## Computed degree of spin polarisation near the Fermi level, Fermi velocity, net spin moment per atom and density of states near the Fermi level across crystals that contain chromium

This brief covers 7 crystals that contain chromium. Their degree of spin polarisation near the Fermi level, Fermi velocity, net spin moment per atom and density of states near the Fermi level were calculated with rev-vdW-DF2, run in VASP 6.6.1.

| crystal | structure | degree of spin polarisation (%) | mean Fermi velocity (×10⁵ m/s) | net moment per atom (μB) | DOS within 0.2 eV of the Fermi level (states/eV per atom) |
|---|---|---|---|---|---|
| CrTe2 | P-3m1 | 48.85 | 5.2 | 0.808 | 0.508 |
| CrSeS | P3m1 | 76.10 | 3.3 | 0.711 | 0.580 |
| CrFeSe2 | P-4m2 | 2.46 | 2.8 | 0.638 | 0.507 |
| CrS2 | CdI2 type | 85.85 | 2.7 | 0.688 | 0.663 |
| CrSbCl | P3m1 | 63.56 | 2.5 | 1.194 | 0.740 |
| CrCdO2 | P4/mmm | 79.61 | 2.4 | 0.794 | 0.613 |
| CrBr2 | CdI2 type | 100.00 | 1.4 | 1.333 | 1.245 |

The density of states near the Fermi level of CrBr2 is the highest in the table, at 1.245 states/eV per atom, and that of CrFeSe2 the lowest, at 0.507 states/eV per atom. As a tendency, a higher density of states near the Fermi level goes with a lower Fermi velocity.

CrTe2 and CrFeSe2 run against this: CrTe2 has the higher density of states near the Fermi level (0.508 states/eV per atom against 0.507 states/eV per atom), yet its Fermi velocity is higher, 5.2 ×10⁵ m/s against 2.8 ×10⁵ m/s. A similar density of states near the Fermi level does not mean a similar Fermi velocity. For CrTe2 and CrFeSe2 the density of states near the Fermi level is 0.508 states/eV per atom and 0.507 states/eV per atom, but the Fermi velocity is 5.2 ×10⁵ m/s and 2.8 ×10⁵ m/s.